We computed the gap between filled and empty levels, maximum shift of a host atom and outward shift of the neighbours of 17 point defects in crystals that contain hafnium at the PBEsol level in VASP 6.6.1, and the table gathers the values.

\begin{tabular}{lrrrrr}
\hline
crystal & crystal structure & defect & gap between filled and empty levels (eV) & max. shift of a host atom (Å) & mean outward shift of neighbours (Å) \\
\hline
ZrHf3O8 & I-42m & Hf vacancy (site 1 of 2), cell of 23 atoms & 0.00 & 0.370 & 0.28 \\
HfSi2GeO8 & I-4 & O vacancy (2-fold site), cell of 23 atoms & 0.95 & 0.325 & -0.31 \\
ZrHf2Se6 & – & Se vacancy (next to 3 Hf), sheet, cell of 26 atoms & 0.00 & 0.324 & 0.32 \\
Sr2HfSnO6 & I4/m & O vacancy (4-fold site), cell of 29 atoms & 2.56 & 0.317 & -0.09 \\
Zr3HfO8 & P-42m & Zr vacancy (site 1 of 2), cell of 23 atoms & 0.16 & 0.285 & 0.06 \\
ZrHfSi2O8 & I-4m2 & O vacancy (site 2 of 2), cell of 35 atoms & 2.61 & 0.251 & -0.24 \\
ZrHf2TiO8 & I-4 & O vacancy (4-fold site), cell of 23 atoms & 0.45 & 0.192 & -0.15 \\
ZrHfSe4 & I-4m2 & Hf vacancy, cell of 29 atoms & 0.00 & 0.192 & 0.01 \\
HfSiSe & Pmmn & Se-on-Hf antisite, −1\% biaxial strain in the (100) plane, cell of 24 atoms & 0.00 & 0.174 & 0.08 \\
HfTiO4 & Pmc2\_1 & O vacancy (next to 2 Ti), cell of 23 atoms & 0.35 & 0.155 & -0.02 \\
ZrHfTi2O8 & P2 & O vacancy (site 1 of 4), cell of 23 atoms & 0.26 & 0.145 & 0.07 \\
HfSn3O8 & Pmmm & Sn vacancy (site 3 of 3), cell of 23 atoms & 0.00 & 0.114 & 0.09 \\
Cs2HfF6 & P-3m1 & F vacancy, cell of 26 atoms & 0.91 & 0.100 & 0.04 \\
HfNiGe & I-4m2 & Ge-on-Hf antisite, +2\% biaxial strain in the (001) plane, cell of 24 atoms & 0.03 & 0.083 & -0.02 \\
HfO2 & P4\_2/nmc & O vacancy, cell of 23 atoms & 1.32 & 0.073 & -0.07 \\
Zr2HfS6 & P-3m1 & Zr-on-Hf antisite, cell of 36 atoms & 0.00 & 0.024 & 0.01 \\
Ba2ZrHfO6 & P4/mmm & Hf-on-Zr antisite, cell of 40 atoms & 3.29 & 0.016 & -0.01 \\
\hline
\end{tabular}

Comparing the maximum shift of a host atom with the gap between filled and empty levels, no clear trend emerges across these crystals.